## Crystals of space group Fm-3m, calculated bulk modulus, mean nearest-neighbour distance and elastic constant C11

Below are bulk modulus, mean nearest-neighbour distance and elastic constant C11 of 6 crystals of space group Fm-3m. All values were calculated with PBEsol in VASP 6.6.1.

| crystal | bulk modulus (GPa) | mean nearest-neighbour distance (Å) | C11 (GPa) |
|---|---|---|---|
| Cs2TeI6 | 11.7 | 3.193 | 17 |
| AgPt7 | 267.7 | 2.775 | 346 |
| Rh7W | 307.5 | 2.686 | 484 |
| Co7Pt | 232.3 | 2.503 | 320 |
| Cs2NaScF6 | 39.6 | 2.280 | 63 |
| Ba2HgTeO6 | 118.6 | 2.188 | 150 |

The bulk modulus of Rh7W, 307.5 GPa, is the highest in the table. That of Cs2TeI6, 11.7 GPa, is the lowest. Sorting by elastic constant C11 or by bulk modulus gives the same sequence of crystals.